**Calculated surface energy and mean nearest-neighbour distance of films that contain gallium**

This table holds calculated surface energy and mean nearest-neighbour distance for 6 films that contain gallium. The method is PET-OMat-S, the program UPET 0.3.1.

```
crystal           crystal structure   film  surface energy (J/m²)  mean nearest-neighbour distance (Å)
Ga3AlN4(010)                   C2/m  4.5 Å                    2.2                                2.037
Mn2GaCo(110)                  F-43m  8.0 Å                    1.8                                2.451
ScAlGaN3(010)                  Imm2  8.8 Å                    0.9                                2.085
AlGaSbAs(11-20)                 R3m  6.3 Å                    0.5                                2.524
AlGaInSb3(11-20)               P3m1  6.6 Å                    0.4                                2.717
GaInAs2(11-20)                  R3m  4.2 Å                    0.4                                2.487
```

A higher surface energy tends to go with a smaller mean nearest-neighbour distance. Compare Mn2GaCo(110) with ScAlGaN3(010): surface energy 1.8 J/m² against 0.9 J/m², mean nearest-neighbour distance 2.451 Å against 2.085 Å. The surface energy of Mn2GaCo(110) is higher, and still its mean nearest-neighbour distance is larger.